The mean nearest-neighbour distance, bulk modulus and Young's modulus in this table rest on calculations with PET-MAD-S 1.6 in UPET and cover 11 crystals of four elements.

| crystal | structure | mean nearest-neighbour distance (Å) | bulk modulus (GPa) | Young's modulus (GPa) |
|---|---|---|---|---|
| Ge2Sn2Te3S | Cm | 2.798 | 28.20 | 47.83 |
| LiAlPtSn | F-43m | 2.754 | 99.16 | 34.69 |
| HfNb2Mo3N6 | P3m1 | 2.205 | 295.26 | 459.16 |
| AlIn4Sb2As3 | Cm | 2.614 | 52.00 | 65.60 |
| NbWSi3Ge | Pm | 2.630 | 171.96 | 359.18 |
| Al9GaIn2N12 | P31m | 1.910 | 186.57 | 267.91 |
| Hf2MoCN2 | P3m1 | 2.190 | 227.70 | 300.85 |
| Ba2TaBiO6 | Fm-3m | 2.230 | 130.53 | 159.33 |
| Zn2SiSnN4 | Pc | 1.885 | 170.30 | 229.28 |
| Mg2SnPb2S5 | R3m | 2.774 | 61.88 | 86.47 |
| KCuAgI3 | Pmm2 | 2.870 | 24.20 | 19.90 |

- The mean nearest-neighbour distance ranges from 1.885 Å for Zn2SiSnN4 to 2.870 Å for KCuAgI3.
- A higher bulk modulus generally goes along with a smaller mean nearest-neighbour distance in this table, although the trend is not strict.
- Against the trend, the mean nearest-neighbour distance of HfNb2Mo3N6 is larger than that of Zn2SiSnN4, 2.205 Å against 1.885 Å, although its bulk modulus is higher, 295.26 GPa against 170.30 GPa.
- The bulk modulus hardly differs between NbWSi3Ge and Zn2SiSnN4, at 171.96 GPa and 170.30 GPa, while the mean nearest-neighbour distance differs clearly, at 2.630 Å and 1.885 Å.